# A survey of outward shift of the neighbours, defect formation energy and maximum shift of a host atom in point defects in crystals that contain magnesium

The 10 point defects in crystals that contain magnesium in the table below are compared by their outward shift of the neighbours, defect formation energy and maximum shift of a host atom. Every entry is a calculated value, obtained with MACE-MPA-0 as implemented in MACE.

| crystal | crystal structure | defect | mean outward shift of neighbours (Å) | defect formation energy (eV) | max. shift of a host atom (Å) |
|---|---|---|---|---|---|
| Mg6SO5 | P2/m | O vacancy (site 2 of 3), cell of 23 atoms | 0.01 | 6.82 | 0.053 |
| MgO | rock salt | Mg vacancy, cell of 53 atoms | 0.12 | 5.12 | 0.119 |
| Mg2Ti3O8 | P6_3mc | Mg vacancy (6-fold site), cell of 25 atoms | 0.12 | 8.19 | 0.166 |
| MgGeO3 | R32 | O vacancy (next to 2 Ge and 2 Mg), cell of 39 atoms | 0.15 | 4.72 | 0.173 |
| MgZnGe2O6 | R3 | Mg-on-Ge antisite (site 2 of 2), cell of 40 atoms | 0.12 | 1.02 | 0.203 |
| Mg3ZnS4 | Cmmm | Mg vacancy (site 2 of 2), cell of 31 atoms | 0.08 | 4.62 | 0.257 |
| MgZn4O5 | R3m | O vacancy (site 2 of 5), cell of 29 atoms | -0.09 | 5.85 | 0.300 |
| Mg2Hg3Te4S | Cm | S-on-Te antisite (site 2 of 4), cell of 30 atoms | -0.21 | -0.05 | 0.346 |
| Mg2Au3 | P-3m1 | Mg vacancy, cell of 29 atoms | -0.06 | 1.72 | 0.454 |
| Mg2Zn3S5 | R3m | S vacancy (site 5 of 5), cell of 29 atoms | -0.37 | 4.01 | 0.716 |

The spread in maximum shift of a host atom is bounded by the O vacancy in Mg6SO5, at 0.053 Å, and the S vacancy in Mg2Zn3S5, at 0.716 Å. The table points to an inverse tendency: the outward shift of the neighbours mostly declines as the maximum shift of a host atom grows. The tendency does not hold everywhere. For the O vacancy in MgGeO3, the maximum shift of a host atom is 0.173 Å, above the 0.053 Å of the O vacancy in Mg6SO5, but the outward shift of the neighbours of the O vacancy in MgGeO3, 0.15 Å, is larger than that of the O vacancy in Mg6SO5, 0.01 Å. For the 6 members of the table that contain oxygen, the mean maximum shift of a host atom comes to 0.169 Å. The other crystals reach a mean of 0.443 Å. Only neutral defects are treated, and the energies assume that atoms are exchanged with the pure elements.